## Surface energy and band gap: results for films that contain scandium

Calculations with LDA in CP2K gave surface energy and band gap for 9 films that contain scandium, as tabulated below.

| crystal | crystal structure | film | surface energy (J/m²) | band gap (eV) |
|---|---|---|---|---|
| YSc2N3(010) | Immm | 9.3 Å | 1.4 | 0.0 |
| Sc2InN3(010) | Immm | 9.1 Å | 1.3 | 1.1 |
| ScTiN2(010) | Pmmn | 8.8 Å | 1.5 | 0.0 |
| KScO2(11-20) | R-3m | 8.0 Å | 1.4 | 2.6 |
| YSc2AlN4(11-20) | R3m | 6.3 Å | 2.4 | 1.1 |
| Sc3CoC4(100) | Immm | 8.4 Å | 2.6 | 0.0 |
| MgSc(110) | CsCl type | 5.0 Å | 1.1 | 0.0 |
| Sc2GeTe3Se(100) | Imm2 | 8.6 Å | 0.4 | 0.3 |
| ScSe(11-20) | NiAs type | 7.5 Å | 1.2 | 0.0 |

Sc3CoC4(100) has the highest surface energy, 2.6 J/m², and Sc2GeTe3Se(100) the lowest, 0.4 J/m². In this table, band gap and surface energy show no clear relation.